Crystals that contain silicon: density and volume per atom

Using PBE in VASP 6.6.1, the density and volume per atom were calculated for 11 crystals that contain silicon, and the results are tabulated below. The mean atomic mass column follows directly from each formula and was not calculated. Slightly too large volumes, and hence slightly too low densities, are typical of PBE.

```
crystal	structure	density (g/cm³)	mean atomic mass (u)	volume per atom (Å³)
IrRuSi3	P6mm	6.8	76	18.34
Si2Sn	cubic Laves	5.1	58	18.98
Zr2Si3	P-4m2	4.8	53	18.33
Si4Se	P-3m1	3.6	38	17.55
FeSi2	P4/mmm	5.0	37	12.52
Ti2Si3	R-3m	3.9	36	15.39
NiSi3	Cu3Au type	4.5	36	13.12
TiSi2	C2/m	3.9	35	14.83
Si2B	Pnnm	3.0	22	12.33
Be2Si3	R-3m	2.6	20	12.82
SiC2	P3m1	3.2	17	9.00
```

The density of IrRuSi3 is the highest in the table, at 6.8 g/cm³, and that of Be2Si3 the lowest, at 2.6 g/cm³. Where the mean atomic mass is higher, the density is mostly higher too. For Si4Se and NiSi3 the order is different: Si4Se has the higher mean atomic mass (38 u versus 36 u), while its density (3.6 g/cm³) is lower than that of NiSi3 (4.5 g/cm³). The larger volume per atom of Si4Se (17.55 Å³, against 13.12 Å³ for NiSi3) fully accounts for its lower density, even though its atoms are heavier. Density is simply mean atomic mass over volume per atom.